## Calculated lattice parameter a and minimum optical phonon frequency: crystals with the cubic perovskite structure that contain oxygen

The lattice parameter a and minimum optical phonon frequency in the following table are calculated values. They were obtained with SevenNet-l3i5 in SevenNet for 13 crystals with the cubic perovskite structure that contain oxygen.

```
crystal,a (Å),min. optical phonon at Γ (cm⁻¹)
AlCoO3,3.62,-416.62
GaCoO3,3.69,-320.99
TiGeO3,3.88,-282.71
MgTiO3,3.84,-281.74
BaSiO3,3.84,-259.22
BaTiO3,4.03,-236.00
ScInO3,4.07,-214.05
LaAuO3,4.16,-193.52
CaTiO3,3.89,-142.41
SrTiO3,3.94,-119.57
SnPbO3,4.13,-109.59
NbPbO3,4.12,45.10
BaSnO3,4.19,118.59
```

With 118.59 cm⁻¹, the minimum optical phonon frequency of BaSnO3 is the highest in this table. The minimum optical phonon frequency of AlCoO3, -416.62 cm⁻¹, is the lowest. As a tendency, a crystal with a larger lattice parameter a also has a higher minimum optical phonon frequency. One exception is BaTiO3, whose lattice parameter a of 4.03 Å is larger than the 3.89 Å of CaTiO3, whilst its minimum optical phonon frequency, -236.00 cm⁻¹, is lower than -142.41 cm⁻¹. Moving one element down its group does not shift the minimum optical phonon frequency in a single direction, as the series MgTiO3 -281.74 cm⁻¹, CaTiO3 -142.41 cm⁻¹, SrTiO3 -119.57 cm⁻¹, BaTiO3 -236.00 cm⁻¹ shows.

Look for negative values among the phonon frequencies below. Each one marks an imaginary frequency, and this means the structure is not stable as it stands.